**Change in volume per atom, distance to the site's neighbours and gap between filled and empty levels of molybdenum-doped crystals**

For 9 molybdenum-doped crystals I calculated the change in volume per atom, distance to the site's neighbours and gap between filled and empty levels with PBEsol, using Quantum ESPRESSO, and collected the results below.

```
crystal    crystal structure                                                             defect  change in volume (%)  mean distance to neighbours (Å)  gap between filled and empty levels (eV)
SrWO4                 I4_1/a                                         Mo-doped, cell of 24 atoms                −0.061                             1.78                                      3.95
CaWO4                 I4_1/a                                         Mo-doped, cell of 24 atoms                −0.074                             1.78                                      3.63
WO3                   P4/nmm  Mo-doped, −1% biaxial strain in the (001) plane, cell of 32 atoms                 0.151                             1.85                                      0.47
Li2ZrWO6                  R3                                         Mo-doped, cell of 40 atoms                −0.105                             1.92                                      2.82
NaLiTa2O6                 R3                                         Mo-doped, cell of 40 atoms                −0.382                             1.94                                      0.00
K2TaNbO6              P4/mmm                                         Mo-doped, cell of 40 atoms                −0.733                             1.95                                      0.00
Li2TaNbO6                 R3                                         Mo-doped, cell of 40 atoms                −0.397                             1.95                                      0.00
TaAlO4                  P2/c                                         Mo-doped, cell of 24 atoms                −0.341                             1.97                                      0.11
InAs             zinc blende                                         Mo-doped, cell of 32 atoms                −1.173                             2.43                                      0.00
```

Crystals with a larger distance to the site's neighbours mostly have a smaller change in volume per atom, though not in every case. This does not hold for Mo-doped WO3 and Mo-doped CaWO4, though: the distance to the site's neighbours of Mo-doped WO3 is larger (1.85 Å compared with 1.78 Å), yet its change in volume per atom is larger than that of Mo-doped CaWO4 (0.151 % compared with −0.074 %). 4 of the crystals contain tungsten. Their distance to the site's neighbours averages 1.83 Å, while the others come to 2.05 Å.